Crystals of space group I-42d that contain sulfur compared by minimum optical phonon frequency, lattice parameter c and Debye temperature

This table covers 9 crystals of space group I-42d that contain sulfur. The minimum optical phonon frequency, lattice parameter c and Debye temperature shown for each were calculated with PET-OMat-S, with UPET as the code.

\begin{tabular}{lrrr}
\hline
crystal & min. optical phonon at Γ (cm⁻¹) & c (Å) & elastic Debye temperature (K) \\
\hline
Hg2SeS & 22.4 & 12.26 & 158.48 \\
AgGaS2 & 35.9 & 10.59 & 251.70 \\
MgHgS2 & 36.8 & 11.74 & 220.84 \\
GaCuS2 & 75.9 & 10.59 & 356.63 \\
NaInS2 & 76.7 & 10.73 & 199.65 \\
Ga2SiS & 82.0 & 11.38 & 374.24 \\
LiInS2 & 88.3 & 11.27 & 267.41 \\
LiGaS2 & 119.2 & 10.42 & 350.25 \\
LiAlS2 & 134.2 & 10.30 & 420.40 \\
\hline
\end{tabular}

The highest Debye temperature in the table belongs to LiAlS2 (420.40 K), and the lowest to Hg2SeS (158.48 K). The minimum optical phonon frequency and the Debye temperature mostly move together here. A crystal with a higher minimum optical phonon frequency usually also has a higher Debye temperature. One exception is NaInS2 compared with AgGaS2: NaInS2 has the higher minimum optical phonon frequency of the two (76.7 cm⁻¹ against 35.9 cm⁻¹), yet its Debye temperature is lower (199.65 K against 251.70 K).